# Calculated maximum zone-centre phonon frequency without LO shift, density and formation energy of crystals of space group R-3m

This table contains 7 crystals of space group R-3m. For each, the maximum zone-centre phonon frequency without LO shift, density and formation energy were calculated with SevenNet-l3i5 in SevenNet 0.13.0.

| crystal | max. phonon at Γ, no LO shift (cm⁻¹) | density (g/cm³) | formation energy (eV/atom) |
|---|---|---|---|
| InCuTe2 | 120 | 7.08 | -0.120 |
| Ge5Te2S3 | 258 | 5.19 | -0.120 |
| Mg4Hg3O7 | 572 | 8.17 | -1.531 |
| Nb8C5 | 602 | 7.53 | -0.506 |
| Ba2CuO2F | 621 | 4.75 | -2.391 |
| SnSiO4 | 1158 | 2.56 | -1.986 |
| Cu2H3BrO3 | 3301 | 4.16 | -0.720 |

Across the table, the maximum zone-centre phonon frequency without LO shift mostly decreases as the density increases. The tendency does not hold for Mg4Hg3O7 compared with InCuTe2. Although the density of Mg4Hg3O7 is higher, at 8.17 g/cm³ against 7.08 g/cm³, its maximum zone-centre phonon frequency without LO shift of 572 cm⁻¹ is higher than the 120 cm⁻¹ of InCuTe2. Nb8C5 and Ge5Te2S3 form another exception. Of the two, Nb8C5 has the higher density, 7.53 g/cm³ against 5.19 g/cm³, but its maximum zone-centre phonon frequency without LO shift of 602 cm⁻¹ is higher than the 258 cm⁻¹ of Ge5Te2S3. Averaged over the 4 crystals that contain oxygen, the maximum zone-centre phonon frequency without LO shift is 1413 cm⁻¹. For the remaining crystals it is 327 cm⁻¹. In the table, the maximum zone-centre phonon frequency without LO shift of Cu2H3BrO3 (3301 cm⁻¹) is the highest, and that of InCuTe2 (120 cm⁻¹) the lowest.